# Calculated maximum gap near the Fermi level and maximum atomic spin moment for point defects in crystals that contain gallium

Using PBEsol in GPAW, the maximum gap near the Fermi level and maximum atomic spin moment were calculated for 7 point defects in crystals that contain gallium, and the results are tabulated below. Each structure had first been relaxed with r2SCAN.

| crystal | crystal structure | defect | max. gap near the Fermi level (eV) | max. spin moment of an atom (μB) |
|---|---|---|---|---|
| GaP | zinc blende | V-doped, cell of 54 atoms | 0.51 | 1.65 |
| GaF3 | R-3c | Hg-doped, cell of 32 atoms | 3.48 | 0.31 |
| Al3Ga5N8 | P3m1 | Ga vacancy (site 5 of 5), cell of 47 atoms | 1.64 | 0.28 |
| Al3Ga2In3N8 | Pm | 6.25% C | 0.79 | 0.18 |
| ScAl2GaN4 | Pm | N interstitial, cell of 33 atoms | 1.70 | 0.15 |
| AlGa3O6 | R3 | Zn-doped, cell of 40 atoms | 3.24 | 0.11 |
| Al3GaP4 | Cm | P vacancy (site 2 of 4), cell of 31 atoms | 1.11 | 0.10 |

The maximum gap near the Fermi level does not follow the maximum atomic spin moment in any clear way here. Of all the entries, V-doped GaP has the largest maximum atomic spin moment, at 1.65 μB. The smallest maximum atomic spin moment, 0.10 μB, is found for the P vacancy in Al3GaP4.